Crystals of space group I4_1/a that contain oxygen: minimum direct gap and lattice parameter a

We worked through 6 crystals of space group I4_1/a that contain oxygen in SIESTA 5.4.2, computing the minimum direct gap and lattice parameter a of each with PW91, and the results went into the table below.

| crystal | minimum direct gap (eV) | a (Å) |
|---|---|---|
| KClO4 | 5.1 | 5.1954 |
| KBrO4 | 2.7 | 5.4496 |
| KIO4 | 1.8 | 5.7794 |
| CaAu2O4 | 1.5 | 6.0611 |
| SrAu2O4 | 1.4 | 6.2573 |
| Au2PbO4 | 0.6 | 6.3103 |

The largest minimum direct gap in the table belonged to KClO4 (5.1 eV), and the smallest minimum direct gap belonged to Au2PbO4 (0.6 eV). In this table the order by minimum direct gap was the order by lattice parameter a read backwards.